Maximum gap near the Fermi level, distance to the site's neighbours and change in volume per atom were calculated for 14 point defects in crystals that contain germanium with r2SCAN in the unnamed plane-wave code and are collected below.

```json
[
  {"crystal": "In2Ge2O7", "crystal structure": "C2/m", "defect": "25% Si", "max. gap near the Fermi level (eV)": 2.92, "mean distance to neighbours (Å)": 1.637, "change in volume (%)": -2.21},
  {"crystal": "Al2SiGeO7", "crystal structure": "Cm", "defect": "7.14% F", "max. gap near the Fermi level (eV)": 2.00, "mean distance to neighbours (Å)": 1.704, "change in volume (%)": 3.14},
  {"crystal": "Si3GeO8", "crystal structure": "Immm", "defect": "Ga-doped, cell of 48 atoms", "max. gap near the Fermi level (eV)": 5.00, "mean distance to neighbours (Å)": 1.912, "change in volume (%)": 0.56},
  {"crystal": "GeSn3O8", "crystal structure": "C2/m", "defect": "V-doped, cell of 48 atoms", "max. gap near the Fermi level (eV)": 1.21, "mean distance to neighbours (Å)": 1.950, "change in volume (%)": -1.25},
  {"crystal": "Si3Ge2SnN8", "crystal structure": "Pm", "defect": "Hf-doped, cell of 28 atoms", "max. gap near the Fermi level (eV)": 2.76, "mean distance to neighbours (Å)": 2.009, "change in volume (%)": 5.00},
  {"crystal": "SiGe5N8", "crystal structure": "Pm", "defect": "Ce-doped, cell of 28 atoms", "max. gap near the Fermi level (eV)": 1.66, "mean distance to neighbours (Å)": 2.138, "change in volume (%)": 5.25},
  {"crystal": "MgGeN2", "crystal structure": "R-3m", "defect": "O-doped, cell of 28 atoms", "max. gap near the Fermi level (eV)": 2.93, "mean distance to neighbours (Å)": 2.171, "change in volume (%)": 2.03},
  {"crystal": "GeNi2O4", "crystal structure": "spinel", "defect": "Sb-doped, cell of 28 atoms", "max. gap near the Fermi level (eV)": 1.06, "mean distance to neighbours (Å)": 2.240, "change in volume (%)": 5.88},
  {"crystal": "Cu2HgGeS4", "crystal structure": "Pmn2_1", "defect": "P-doped, cell of 32 atoms", "max. gap near the Fermi level (eV)": 0.44, "mean distance to neighbours (Å)": 2.290, "change in volume (%)": 0.17},
  {"crystal": "CaHgGeSe3", "crystal structure": "P-6", "defect": "Ga-doped, cell of 36 atoms", "max. gap near the Fermi level (eV)": 0.75, "mean distance to neighbours (Å)": 2.306, "change in volume (%)": -1.92},
  {"crystal": "Si3Ge5Sn2", "crystal structure": "C2", "defect": "Ga-doped, cell of 30 atoms", "max. gap near the Fermi level (eV)": 0.68, "mean distance to neighbours (Å)": 2.450, "change in volume (%)": 0.56},
  {"crystal": "Si3Ge4", "crystal structure": "Imm2", "defect": "8.33% As", "max. gap near the Fermi level (eV)": 0.41, "mean distance to neighbours (Å)": 2.498, "change in volume (%)": 0.67},
  {"crystal": "Si6GeSn", "crystal structure": "P-42m", "defect": "In-doped, cell of 32 atoms", "max. gap near the Fermi level (eV)": 0.21, "mean distance to neighbours (Å)": 2.565, "change in volume (%)": 1.40},
  {"crystal": "GeTe", "crystal structure": "R3m", "defect": "3.7% Cr", "max. gap near the Fermi level (eV)": 0.28, "mean distance to neighbours (Å)": 2.946, "change in volume (%)": 0.07}
]
```

Ga-doped Si3GeO8 has the largest maximum gap near the Fermi level in the table, 5.00 eV. In-doped Si6GeSn has the smallest, 0.21 eV. Crystals with a larger maximum gap near the Fermi level mostly have a smaller distance to the site's neighbours.

O-doped MgGeN2 vs Al2SiGeO7 with 7.14% F: the maximum gap near the Fermi level of O-doped MgGeN2 is larger (2.93 eV vs 2.00 eV), its distance to the site's neighbours larger (2.171 Å vs 1.704 Å). Contrary to the trend. Another exception: the maximum gap near the Fermi level of Ga-doped Si3GeO8 is larger than that of In2Ge2O7 with 25% Si (5.00 eV vs. 2.92 eV), yet the distance to the site's neighbours of Ga-doped Si3GeO8 is larger (1.912 Å vs. 1.637 Å). The 5 crystals that contain oxygen average 2.44 eV in maximum gap near the Fermi level. The others average 1.12 eV. Maximum gap near the Fermi level is almost the same for In2Ge2O7 with 25% Si and O-doped MgGeN2, 2.92 eV and 2.93 eV. Distance to the site's neighbours differs clearly: 1.637 Å and 2.171 Å.